# Crystals of space group P3m1 that contain platinum: mean nearest-neighbour distance and density

Below are mean nearest-neighbour distance and density for 13 crystals of space group P3m1 that contain platinum, as obtained from calculations with PBEsol in Quantum ESPRESSO 7.5. Unlike the other columns, the mean atomic mass does not come from the calculations but from the formula.

```
crystal      mean nearest-neighbour distance (Å)  mean atomic mass (u)  density (g/cm³)
Pd5Pt3Si4                                 2.4244                   102           11.441
Cr3PtTe3Se                                2.6996                   102            8.332
Ni5Pt3Si4                                 2.3452                    83           11.169
AgPtRu2                                   2.6519                   126           14.449
Pt3Ir5Si4                                 2.4247                   138           15.953
NiPtIr2                                   2.5923                   160           19.548
Al4Ni3Cu2Pt                               2.3864                    61            7.410
NiCu3Pt                                   2.3926                    89           11.272
NiPtRh2                                   2.5884                   115           14.309
Ni3PtTe3Se                                2.5956                   104            9.581
CoCuPt                                    2.5232                   106           13.991
MnCoPt2                                   2.5479                   126           15.354
MnFeNi9Pt                                 2.4637                    70           10.425
```

Of all entries, NiPtIr2 shows the highest density (19.548 g/cm³) and Al4Ni3Cu2Pt the lowest (7.410 g/cm³). Density and mean atomic mass tend to move together here. Crystals with a higher density mostly show a higher mean atomic mass. Compared with Ni3PtTe3Se, NiCu3Pt has a higher density (11.272 g/cm³ against 9.581 g/cm³) but a lower mean atomic mass (89 u against 104 u), contrary to the tendency. Comparing Ni3PtTe3Se and NiCu3Pt: Ni3PtTe3Se has the heavier atoms but also the larger volume per atom (18.0 Å³ against 13.1 Å³). Since density is mean atomic mass divided by volume per atom, the volume difference decides, and Ni3PtTe3Se is less dense.